## Computed work function and net spin moment per atom of films with (11-20) faces

This page collects calculated values of work function and net spin moment per atom for 9 films with (11-20) faces. All calculations were carried out in VASP 6.6.1 with LDA.

| crystal | crystal structure | film | work function (eV) | net moment per atom (μB) |
|---|---|---|---|---|
| MnBi(11-20) | NiAs type | 6.2 Å | 4.400 | 1.7 |
| TiClF(11-20) | P6_3/mmc | 4.0 Å | 4.414 | 0.4 |
| MnMoN2(11-20) | P6_3/mmc | 4.2 Å | 4.571 | 0.0 |
| NaSmS2(11-20) | R-3m | 4.0 Å | 4.620 | 1.2 |
| MnTe(11-20) | NiAs type | 8.1 Å | 4.644 | 1.3 |
| CoAg(11-20) | WC type | 5.3 Å | 4.672 | 0.8 |
| CrCuSe2(11-20) | R3m | 3.6 Å | 4.904 | 0.8 |
| CoPt(11-20) | R-3m | 8.0 Å | 5.258 | 1.1 |
| NiPt(11-20) | R-3m | 5.3 Å | 5.407 | 0.5 |

Within this table, knowing the net spin moment per atom of a crystal gives little indication of its work function. Among the crystals listed, NiPt(11-20) has the largest work function, at 5.407 eV, while MnBi(11-20) has the smallest, at 4.400 eV.